The table below lists the longitudinal speed of sound and bulk modulus of 9 crystals that contain gallium, as I calculated them with PBE in the unnamed plane-wave code.

| crystal | longitudinal speed of sound (km/s) | bulk modulus (GPa) |
|---|---|---|
| MgGa2O4 (R3m) | 7.25 | 161.94 |
| MgGa2O4 (spinel) | 7.25 | 162.51 |
| Ga3InAs2P2 (Fmm2) | 4.99 | 64.12 |
| Ga4In2As3P3 (Cm) | 4.88 | 62.83 |
| GaIn3S6 (R3) | 4.73 | 72.83 |
| Ga2S3 (Cc) | 4.20 | 30.37 |
| AlGa2InSb4 (Cm) | 3.90 | 43.24 |
| GaIn3Sb2As2 (Fmm2) | 3.76 | 43.85 |
| Ga4Bi3Sb (I4mm) | 2.50 | 33.64 |

The longitudinal speed of sound tends to grow with the bulk modulus, with some exceptions. I note GaIn3Sb2As2 and Ga2S3 as one departure from the rule. The bulk modulus of GaIn3Sb2As2 (43.85 GPa) is higher than that of Ga2S3 (30.37 GPa), and still its longitudinal speed of sound, 3.76 km/s, is lower than 4.20 km/s.